This table covers 15 chlorine-doped crystals and gives change in volume per atom, distance to the site's neighbours and substitution energy for each. The values come from PBEsol calculations run in VASP 6.6.1.

```
crystal      crystal structure                                                                defect  change in volume (%)  mean distance to neighbours (Å)  substitution energy (eV)
K3SbSe4                    R3c                                            Cl-doped, cell of 32 atoms                 −0.87                             3.16                     −1.03
Ca6Pb2SeN                Fm-3m                                            Cl-doped, cell of 40 atoms                 −1.28                             2.76                     −0.76
RbTlO                   P4/nmm                                            Cl-doped, cell of 24 atoms                  1.48                             2.71                     −0.53
Pb2CBr2O3               P4/mbm                                            Cl-doped, cell of 32 atoms                 −0.90                             3.50                     −0.18
Cd2HgTeS2                 P3m1                                            Cl-doped, cell of 24 atoms                  3.16                             2.93                      0.22
ZrTiCN                    P4mm                                            Cl-doped, cell of 32 atoms                  2.62                             2.45                      0.55
ZrSiS                   P4/nmm                                            Cl-doped, cell of 24 atoms                  0.51                             2.73                      0.86
Al2CdS4                 spinel                                            Cl-doped, cell of 28 atoms                  1.03                             2.71                      1.04
Cu2S                  I4_1/amd  Cl-doped, +0.75% biaxial strain in the (001) plane, cell of 24 atoms                  0.64                             2.34                      1.07
ReW2O9                    Cmmm                                            Cl-doped, cell of 24 atoms                  2.69                             2.48                      1.43
PtS                   P4_2/mmc                                            Cl-doped, cell of 32 atoms                  0.78                             2.39                      1.67
Zn4Be2Se3S3                 Cm                                            Cl-doped, cell of 36 atoms                  1.01                             2.46                      1.76
FeF3                      R-3c                                            Cl-doped, cell of 32 atoms                  3.27                             2.28                      2.34
Zr2HfTiO8                   Pm                                            Cl-doped, cell of 24 atoms                 −1.13                             2.54                      3.69
Ti2N                  I4_1/amd                                            Cl-doped, cell of 30 atoms                  3.04                             2.24                      4.19
```

The highest substitution energy belongs to Cl-doped Ti2N (4.19 eV), and the lowest substitution energy to Cl-doped K3SbSe4 (−1.03 eV). Where the substitution energy is higher, the distance to the site's neighbours is mostly smaller. Cl-doped Zr2HfTiO8 and Cl-doped Cu2S go against this. Cl-doped Zr2HfTiO8 has the higher substitution energy (3.69 eV against 1.07 eV) but the larger distance to the site's neighbours (2.54 Å against 2.34 Å). The crystals that contain titanium, 3 of them, have a mean substitution energy of 2.81 eV. For those that do not, it is 0.66 eV. Defects are treated as neutral. Atoms are exchanged with the pure elements, and the energies refer to that.